# Table of minimum direct gap and effective electron mass for crystals of space group P-3m1

For 6 crystals of space group P-3m1, the table gives the minimum direct gap and effective electron mass as calculated with mBJ. The calculations were run in VASP. Before these calculations, the structures had been relaxed with a different method, PBE. Unlike the other columns, the mean atomic mass needs no calculation, since it is fixed by the formula alone.

```
crystal,minimum direct gap (eV),mean atomic mass (u),electron mass (mₑ)
ScGaCu2O4,2.239,38,0.57
Sr3Ti2SnO9,3.499,41,1.71
GaInCu2O4,1.688,47,0.56
YSc2N3,1.645,37,0.32
YScF6,6.594,31,2.23
ScIn3O6,2.883,49,0.38
```

As a general tendency, the effective electron mass and the minimum direct gap rise together: crystals whose effective electron mass is larger usually have a larger minimum direct gap. This does not hold for ScGaCu2O4 and ScIn3O6. Although ScGaCu2O4 has the larger effective electron mass of the two (0.57 mₑ against 0.38 mₑ), its minimum direct gap is smaller, at 2.239 eV against 2.883 eV. Looking at the effective electron mass column, YScF6 comes out on top with 2.23 mₑ and YSc2N3 at the bottom with 0.32 mₑ.